All values below are calculated results, not measurements: minimum optical phonon frequency and shear modulus of 16 crystals of space group Pm, obtained with SevenNet-0 using SevenNet 0.13.0.

| crystal | min. optical phonon at Γ (cm⁻¹) | shear modulus (GPa) |
|---|---|---|
| Ge3Sn2Pb3 | 25 | 7.7 |
| CuAg5Sn2 | 52 | 11.4 |
| Cu3Ag3Sn2 | 45 | 14.9 |
| Mg3Cu5O8 | 51 | 17.8 |
| PtIrSiGe | 31 | 27.7 |
| Al4NiPtIr2 | 68 | 34.6 |
| NiPt2IrSi4 | 47 | 35.6 |
| Ni4Pt4Si7Ge | 51 | 36.2 |
| Ni6Pt2Si7Ge | 47 | 37.1 |
| Co10NiPd5 | 65 | 40.7 |
| NiIr3Si4 | 70 | 43.4 |
| Ni2PtRuSi4 | 81 | 45.8 |
| CoPtIr2Si4 | 66 | 47.6 |
| CoNi2IrSi4 | 105 | 49.9 |
| Al3CoNi3Pt | 72 | 51.8 |
| ZrHfTi2Si4 | 112 | 62.8 |

The shear modulus of ZrHfTi2Si4 is the highest in the set (62.8 GPa), and that of Ge3Sn2Pb3 is the lowest (7.7 GPa). As a rule, shear modulus and minimum optical phonon frequency go up together here: a higher shear modulus mostly comes with a higher minimum optical phonon frequency. NiPt2IrSi4 goes against this: its shear modulus is higher than that of CuAg5Sn2 (35.6 GPa against 11.4 GPa), yet its minimum optical phonon frequency is lower (47 cm⁻¹ against 52 cm⁻¹). Mean shear modulus: 11.3 GPa for the 3 crystals that contain tin, 40.8 GPa for the remaining ones.